Calculated minimum direct gap and density of crystals that contain selenium

The unnamed code was used with r2SCAN+D3(BJ) to calculate the minimum direct gap and density of 13 crystals that contain selenium. The table gives the results. Unlike the other columns, the mean atomic mass is fixed by the formula. It was not calculated.

```
crystal             minimum direct gap (eV)  density (g/cm³)  mean atomic mass (u)
H4SeCN2 (Pmc2_1)                       3.22             2.20                 15.38
SrZrSeO2 (P4/mmm)                      2.75             5.13                 57.96
H6SeC8 (P2_1)                          2.61             1.86                 12.07
AgBiP2Se6 (R-3)                        1.70             5.53                 85.26
ZrSnSe2S2 (P3m1)                       1.57             4.91                 72.00
Mo3TeSeS4 (Cm)                         1.50             5.84                 69.18
WTeSe (R3m)                            1.49             9.45                130.14
HfSiSe4 (I4_1/amd)                     1.34             5.98                 87.08
LiIn2AgSe4 (I-4)                       1.32             5.14                 82.54
GaInSeS (P-6m2)                        1.22             4.81                 73.89
Se2C (C222_1)                          1.04             4.60                 56.65
W2Te3Se (P-3m1)                        0.54             9.50                138.24
Hf2TiSe4S2 (C2/m)                      0.47             6.23                 87.21
```

For W2Te3Se, the density is 9.50 g/cm³. No other crystal here reaches that. At the other end stands H6SeC8, with 1.86 g/cm³. In most pairs of crystals, the one with the higher mean atomic mass also has the higher density.

LiIn2AgSe4 is an exception. Its mean atomic mass is higher than that of Mo3TeSeS4, 82.54 u against 69.18 u. Yet its density is lower, 5.14 g/cm³ against 5.84 g/cm³. Compared with Mo3TeSeS4, LiIn2AgSe4 has heavier atoms. It is nevertheless the less dense crystal. Its atoms are spread out more, at 26.7 Å³ per atom against 19.7 Å³. Density depends on mean atomic mass and volume per atom, and here the volume dominates. Split the table in two. The 3 crystals that contain tellurium average 8.26 g/cm³ in density. The others average 4.64 g/cm³.

Not every crystal here is known to be makeable. Some exist only on paper. Calculations like these cannot settle that.